# On the density and lattice parameter a of crystals of space group Fm-3m

This table collects calculated values of density and lattice parameter a for 9 crystals of space group Fm-3m. The calculations used PBE+D4 as implemented in CP2K.

```
crystal    density (g/cm³)  a (Å)
Sr2AlSbO6             5.72   7.87
CsK3                  1.24  11.03
Cs2RbAgF6             4.39   9.53
Cs2KAgF6              4.28   9.35
RbKMg2F6              3.45   8.21
ZnHg3                12.15   7.14
K3Ba                  1.50  10.41
K3Sb                  2.59   8.50
Cs2NaAgF6             4.67   8.99
```

The density is highest for ZnHg3 (12.15 g/cm³). It is lowest for CsK3 (1.24 g/cm³). Where the lattice parameter a is larger, the density is usually lower.

Compare Cs2RbAgF6 with K3Sb. The lattice parameter a is 9.53 Å for Cs2RbAgF6 and 8.50 Å for K3Sb. The density, however, is 4.39 g/cm³ for Cs2RbAgF6 and 2.59 g/cm³ for K3Sb, so it is higher for Cs2RbAgF6. The 5 crystals that contain potassium have a mean density of 2.61 g/cm³. The others average 6.73 g/cm³.